Table: effective electron mass, band gap and formation energy of crystals that contain oxygen

We calculated effective electron mass, band gap and formation energy for 7 crystals that contain oxygen. The method was PBE and the program was SIESTA 5.4.2. The results are collected in the table below. One column needs no calculation at all. The mean atomic mass comes straight from the chemical formula.

| crystal | electron mass (mₑ) | band gap (eV) | mean atomic mass (u) | formation energy (eV/atom) |
|---|---|---|---|---|
| LuScTa2O8 (I-4) | 2.80 | 3.8 | 59.2 | -3.24 |
| LaYMgO4 (I4mm) | 0.57 | 2.9 | 45.2 | -3.18 |
| TaNbAl2O8 (I-4) | 2.90 | 3.0 | 38.0 | -2.83 |
| Ca2TiSnO6 (I4/m) | 0.59 | 2.8 | 34.3 | -2.77 |
| HfGeO4 (Pc) | 0.54 | 3.3 | 52.5 | -2.62 |
| Ta2GeSnO8 (I-4) | 1.00 | 0.5 | 56.8 | -2.18 |
| SiGeSn2O8 (Pmmm) | 0.20 | 0.9 | 38.8 | -1.61 |

Sorting the rows by formation energy reveals a pattern. Crystals whose formation energy is higher tend to have a band gap that is smaller, though not in every case. The tendency does not hold everywhere. Take HfGeO4 and LaYMgO4. The formation energy of HfGeO4 is -2.62 eV/atom and that of LaYMgO4 is -3.18 eV/atom, so HfGeO4 has the higher formation energy. Even so, the band gap of HfGeO4 is larger than that of LaYMgO4, 3.3 eV compared with 2.9 eV.

It helps to look at a subset. Among the crystals, 3 contain tin. Their mean band gap is 1.4 eV, against 3.2 eV for the remaining ones. For the band gap, the two ends of the range are LuScTa2O8 and Ta2GeSnO8. LuScTa2O8 sits at the top with 3.8 eV, and Ta2GeSnO8 sits at the bottom with 0.5 eV.